A table of point defects in crystals that contain gallium and their change in volume per atom and density of states near the Fermi level

Below you will find 11 point defects in crystals that contain gallium, each with its change in volume per atom and density of states near the Fermi level. These numbers were calculated, not measured: the method is PBEsol, and the program is GPAW.

| crystal | crystal structure | defect | change in volume (%) | DOS within 0.4 eV of the Fermi level (states/eV per atom) |
|---|---|---|---|---|
| Al3GaNi4 | P4/mmm | 16.7% In | 3.401 | 0.44 |
| Al2GaAs3 | C2/m | Pb-doped, cell of 30 atoms | 2.525 | 0.43 |
| Li2Ga | Cmcm | Hg-doped, cell of 36 atoms | 1.082 | 0.26 |
| Ga | Cmce | Cd-doped, cell of 32 atoms | 0.804 | 0.22 |
| Ga2Cu | P4/mmm | 12.5% Pt, −0.75% biaxial strain in the (001) plane | 0.788 | 0.26 |
| CaGaGe | P6_3/mmc | Al-doped, cell of 36 atoms | 0.591 | 0.21 |
| GaInSe2 | P4/mmm | 12.5% Si | 0.180 | 0.37 |
| MnGaCo2 | Heusler | Cu-doped, cell of 32 atoms | 0.168 | 0.76 |
| GaB2As3 | P3m1 | 16.7% Si | -0.178 | 0.22 |
| Mg4GaBi | R-3m | 25% Pb | -0.627 | 0.20 |
| YGa2 | P6/mmm | Cd-doped, cell of 24 atoms | -1.894 | 0.44 |

Of all the crystals in the table, Cu-doped MnGaCo2 has the highest density of states near the Fermi level, 0.76 states/eV per atom, and Mg4GaBi with 25% Pb has the lowest, 0.20 states/eV per atom. For this set of crystals, there is no clear link between the density of states near the Fermi level and the change in volume per atom.